### Calculated net spin moment per atom and density of crystals of space group R-3m

This table covers 6 crystals of space group R-3m. Their net spin moment per atom and density were obtained from calculations with r2SCAN in VASP 6.6.1. Unlike the other columns, the mean atomic mass derives from the formula rather than from the calculations.

\begin{tabular}{lrrr}
\hline
crystal & net moment per atom (μB) & mean atomic mass (u) & density (g/cm³) \\
\hline
NaCrO2 & 0.75 & 27 & 4.37 \\
Li3Fe3PdO8 & 1.00 & 28 & 4.78 \\
YFe3 & 1.63 & 64 & 6.76 \\
FeNi & 1.74 & 57 & 8.50 \\
HfFe3 & 1.58 & 87 & 10.30 \\
NiPt & 0.56 & 127 & 15.72 \\
\hline
\end{tabular}

NiPt shows the highest density in the table (15.72 g/cm³), while NaCrO2 shows the lowest density (4.37 g/cm³). The mean atomic mass and the density tend to rise together in this table. YFe3 has a higher mean atomic mass than FeNi (64 u against 57 u), yet its density is lower, at 6.76 g/cm³ against 8.50 g/cm³. YFe3 is less dense than FeNi despite its heavier atoms. Each atom occupies more space, 15.74 Å³ compared with 11.19 Å³, and this accounts for the difference.